The table lists density of states near the Fermi level and Fermi velocity for 6 crystals that contain indium, calculated with PBE in FLEUR. Structures used here come from an earlier relaxation with PBEsol. Mean atomic masses are derived from the formulas, not from the calculations.

```
crystal  structure  DOS within 0.2 eV of the Fermi level (states/eV per atom)  mean atomic mass (u)  mean Fermi velocity (×10⁵ m/s)
InCd2       I4/mmm                                                       0.36                 113.2                           12.07
GaIn2       I4/mmm                                                       0.39                  99.8                           11.47
InS      rock salt                                                       0.49                  73.4                            7.79
InAuN2        R-3m                                                       0.58                  85.0                            5.02
InNiAu2       Pmmm                                                       0.58                 141.9                            5.05
AlInBi2       R-3m                                                       0.58                 139.9                            8.70
```

Crystals with a higher density of states near the Fermi level tend to have a lower Fermi velocity. Compared with InS, AlInBi2 has a higher density of states near the Fermi level (0.58 states/eV per atom against 0.49 states/eV per atom) but a higher Fermi velocity (8.70 ×10⁵ m/s against 7.79 ×10⁵ m/s), contrary to the tendency.